In this round I calculated density and volume per atom for 8 crystals that contain calcium using the unnamed plane-wave code with PBE, and I list the values here. Unlike the other columns, the mean atomic mass needs no calculation beyond the formula.

```
crystal            mean atomic mass (u)  density (g/cm³)  volume per atom (Å³)
CaB6 (P4/mmm)                        15            2.064                 12.06
CaB3 (Pnn2)                          18            2.267                 13.28
Ca2H3 (P6/mmm)                       17            1.552                 17.80
CaF (R-3m)                           30            2.295                 21.37
Ca2SiN2 (P4/mmm)                     27            1.931                 23.43
Ca2Sn2N (Pmm2)                       66            4.699                 23.43
Ca3W (Cu3Au type)                    76            4.460                 28.30
Ca3ScN2 (R32)                        32            1.540                 34.73
```

Of the crystals in the table, Ca3ScN2 has the largest volume per atom (34.73 Å³) and CaB6 the smallest volume per atom (12.06 Å³). I see a general tendency for a larger volume per atom to go with a higher mean atomic mass. I note an exception in Ca2H3 compared with CaB3: its volume per atom is larger (17.80 Å³ versus 13.28 Å³), while its mean atomic mass is lower (17 u versus 18 u). Among the crystals that contain nitrogen, 3 in all, the volume per atom averages 27.20 Å³, against 18.56 Å³ for the others.